Films that contain niobium: density of states near the Fermi level and work function

In the table below, 7 films that contain niobium are listed together with their density of states near the Fermi level and work function, which were calculated with r2SCAN using VASP. Prior to these calculations, all structures were relaxed with PBEsol.

```
crystal          crystal structure                     film  DOS within 0.2 eV of the Fermi level (states/eV per atom)  work function (eV)
Zr3Nb3Al2(0001)                  –  10 Å, Nb at the surface                                                        1.1               4.343
TiNbCu2(100)                  P2/m                   14.4 Å                                                        0.9               3.791
NbCrAlC(11-20)               P-6m2                    4.5 Å                                                        0.8               3.730
Hf4NbC5(110)                I4/mmm                    6.9 Å                                                        0.1               3.658
Nb2WMo(010)                   Cmmm                    9.1 Å                                                        0.8               4.617
Nb3VN4(11-20)                P-6m2                    5.8 Å                                                        0.6               3.864
HfTiNb2C4(010)                C2/m                    7.9 Å                                                        0.3               3.685
```

The density of states near the Fermi level ranges from 0.1 states/eV per atom for Hf4NbC5(110) to 1.1 states/eV per atom for Zr3Nb3Al2(0001). As a rule, the crystals with the larger work function are also those with the higher density of states near the Fermi level. This does not hold for Nb2WMo(010) and TiNbCu2(100). The work function of Nb2WMo(010) is larger (4.617 eV against 3.791 eV), but its density of states near the Fermi level is lower (0.8 states/eV per atom against 0.9 states/eV per atom). For the 3 crystals that contain carbon, the mean density of states near the Fermi level is 0.4 states/eV per atom. For the remaining crystals it is 0.9 states/eV per atom.